## Crystals of space group F-43m that contain tellurium compared by lattice parameter a, maximum zone-centre phonon frequency without LO shift and density

The table below lists the lattice parameter a, maximum zone-centre phonon frequency without LO shift and density of 16 crystals of space group F-43m that contain tellurium, all calculated with PBE in the unnamed code.

\begin{tabular}{lrrr}
\hline
crystal & a (Å) & max. phonon at Γ, no LO shift (cm⁻¹) & density (g/cm³) \\
\hline
Cr4AlCuTe8 & 11.38 & 281.1 & 5.953 \\
NbTeS & 10.67 & 377.1 & 5.526 \\
TaTeS & 10.64 & 379.2 & 7.521 \\
MoTeS & 10.33 & 417.9 & 6.169 \\
ReTeS & 10.18 & 434.6 & 8.703 \\
KSrLaTeO6 & 8.51 & 752.8 & 5.266 \\
BaLaAgTeO6 & 8.44 & 631.6 & 6.714 \\
LaAgPbTeO6 & 8.38 & 637.8 & 7.636 \\
SrLaAgTeO6 & 8.37 & 640.9 & 6.324 \\
CaLaAgTeO6 & 8.32 & 653.3 & 5.879 \\
BaNaLaTeO6 & 8.26 & 722.1 & 6.157 \\
NaSrLaTeO6 & 8.16 & 750.1 & 5.783 \\
SrLaCuTeO6 & 8.10 & 541.9 & 6.420 \\
BaLiBiTeO6 & 8.06 & 693.2 & 7.316 \\
BaLiLuTeO6 & 7.95 & 722.1 & 7.173 \\
BaLiScTeO6 & 7.92 & 724.5 & 5.516 \\
\hline
\end{tabular}

Looking at lattice parameter a alone, Cr4AlCuTe8 leads with 11.38 Å, and BaLiScTeO6 trails with 7.92 Å. As a rule, the maximum zone-centre phonon frequency without LO shift falls as the lattice parameter a rises in this table. KSrLaTeO6 and SrLaCuTeO6 go against this tendency. KSrLaTeO6 has the larger lattice parameter a (8.51 Å against 8.10 Å), yet its maximum zone-centre phonon frequency without LO shift is higher than that of SrLaCuTeO6: 752.8 cm⁻¹ compared with 541.9 cm⁻¹.